**Mean nearest-neighbour distance and density computed for crystals of space group P-3m1**

What follows is a table of mean nearest-neighbour distance and density for 12 crystals of space group P-3m1, computed with PET-OMat-S+D3(BJ) in UPET. Unlike the other columns, the mean atomic mass is simply worked out from the formula and is not a computed result.

| crystal | mean nearest-neighbour distance (Å) | density (g/cm³) | mean atomic mass (u) |
|---|---|---|---|
| ScInN2 | 2.279 | 6.5 | 46.9 |
| La2O3 | 2.429 | 6.7 | 65.2 |
| Sc2InN3 | 2.254 | 5.8 | 41.1 |
| Sc2O3 | 2.104 | 4.2 | 27.6 |
| MgB2I8 | 2.306 | 4.1 | 96.5 |
| MgB2Br8 | 2.078 | 3.4 | 62.3 |
| Pt2SnS6 | 2.453 | 6.8 | 77.9 |
| TiSn2S6 | 2.526 | 4.1 | 53.1 |
| Bi3Te2S | 2.985 | 8.0 | 152.4 |
| Al2Se3 | 2.506 | 4.6 | 58.2 |
| MgB2Cl8 | 1.907 | 2.0 | 30.0 |
| K2BaMgP2O8 | 1.837 | 3.8 | 30.7 |

The density and the mean nearest-neighbour distance mostly move together in this table, with a higher density usually meaning a larger mean nearest-neighbour distance. An example that does not fit is ScInN2, whose density of 6.5 g/cm³ is higher than the 4.1 g/cm³ of TiSn2S6, while its mean nearest-neighbour distance, at 2.279 Å, is smaller than the 2.526 Å of TiSn2S6. Bi3Te2S has the highest density in the table, at 8.0 g/cm³. The lowest density belongs to MgB2Cl8, at 2.0 g/cm³.